# Mean nearest-neighbour distance and density across crystals that contain aluminium

Here we give the mean nearest-neighbour distance and density for 14 crystals that contain aluminium. These are calculated values, obtained with vdW-DF-cx in VASP 6.6.1. Mean atomic masses were not computed in this study but derived from the formulas.

| crystal | structure | mean nearest-neighbour distance (Å) | mean atomic mass (u) | density (g/cm³) |
|---|---|---|---|---|
| AlWN2 | P3m1 | 1.90 | 60 | 8.948 |
| Al2Cu | antifluorite | 2.49 | 39 | 4.109 |
| Al2NiRu | Cmmm | 2.51 | 53 | 7.056 |
| AlGaCo2 | P4/mmm | 2.45 | 54 | 7.812 |
| NbAl10Mo | P312 | 2.76 | 38 | 4.039 |
| TaNbAl10 | P312 | 2.79 | 45 | 4.660 |
| TaMnAlRu | F-43m | 2.62 | 91 | 10.921 |
| Al2NiRu | I4/mmm | 2.52 | 53 | 7.063 |
| AlBAs2 | R3m | 2.19 | 47 | 4.233 |
| AlGa3Sb2As2 | Cmm2 | 2.53 | 79 | 5.046 |
| AlP | wurtzite | 2.37 | 29 | 2.337 |
| BaAl2 | cubic Laves | 3.15 | 64 | 4.245 |
| AlWO4 | Cmmm | 1.90 | 46 | 7.606 |
| Al3InAs4 | Amm2 | 2.48 | 62 | 4.226 |

Knowing the mean atomic mass of a crystal in this set tells us little about its mean nearest-neighbour distance.